**Table of work function, net spin moment per atom and density of states near the Fermi level for films with (001) faces that contain oxygen**

This log entry collects the work function, net spin moment per atom and density of states near the Fermi level of 6 films with (001) faces that contain oxygen, calculated at the PBE level in Quantum ESPRESSO.

```
crystal        crystal structure                     film  work function (eV)  net moment per atom (μB)  DOS within 0.2 eV of the Fermi level (states/eV per atom)
V3Mn2O10(001)                  –   7 Å, Mn at the surface                4.78                     0.600                                                      0.204
MgNiO2(001)                    –   8 Å, Mg at the surface                3.46                     0.478                                                      0.136
SrMgFeO4(001)                  –  12 Å, Mg at the surface                4.66                     0.465                                                      0.167
VO2(001)                    C2/m                   18.5 Å                4.72                     0.333                                                      0.434
Nb2V3O10(001)                  –   7 Å, Nb at the surface                4.07                     0.200                                                      0.496
Ti2V3O10(001)                  –   7 Å, Ti at the surface                3.85                     0.199                                                      0.383
```

As a rule, though with exceptions, the net spin moment per atom is smaller in crystals whose density of states near the Fermi level is higher. Compared with MgNiO2(001), V3Mn2O10(001) has a higher density of states near the Fermi level, 0.204 states/eV per atom against 0.136 states/eV per atom, and nevertheless a larger net spin moment per atom, 0.600 μB against 0.478 μB. Looking down the net spin moment per atom column, the values run from 0.199 μB for Ti2V3O10(001) to 0.600 μB for V3Mn2O10(001).